Table of density and formation energy for crystals that contain zirconium

In the table, 11 crystals that contain zirconium are given with their density and formation energy, which were obtained from r2SCAN calculations in VASP.

```
crystal             density (g/cm³)  formation energy (eV/atom)
KScZr2O6 (Amm2)               4.263                       −3.35
Zr2SN2 (P6_3/mmc)             5.519                       −2.03
ZrHf3N4 (Pm-3m)              12.190                       −1.98
ZrHf2Ti2N5 (R3m)              9.396                       −1.95
ZrTi2NbN4 (P4/mmm)            6.591                       −1.73
ZrGe3Sn2O9 (Cmmm)             5.612                       −1.58
ZrTaNb2N4 (P4mm)              9.661                       −1.33
Zr2HfPb3S9 (P3m1)             5.431                       −1.24
Sr2ZrHfP4 (P-1)               5.211                       −1.23
Zr3HfC4 (Cmmm)                8.034                       −1.10
ScZr3 (Cu3Au type)            5.636                        0.05
```

- No clear relation between density and formation energy is seen in this table.
- Averaged over the 5 crystals that contain nitrogen, the density is 8.671 g/cm³. For the remaining crystals, the average is 5.698 g/cm³.
- ZrGe3Sn2O9 and ScZr3 are almost alike in density (5.612 g/cm³, 5.636 g/cm³) but clearly apart in formation energy (−1.58 eV/atom, 0.05 eV/atom).
- Of all crystals in the table, KScZr2O6 has the lowest density (4.263 g/cm³) and ZrHf3N4 the highest (12.190 g/cm³).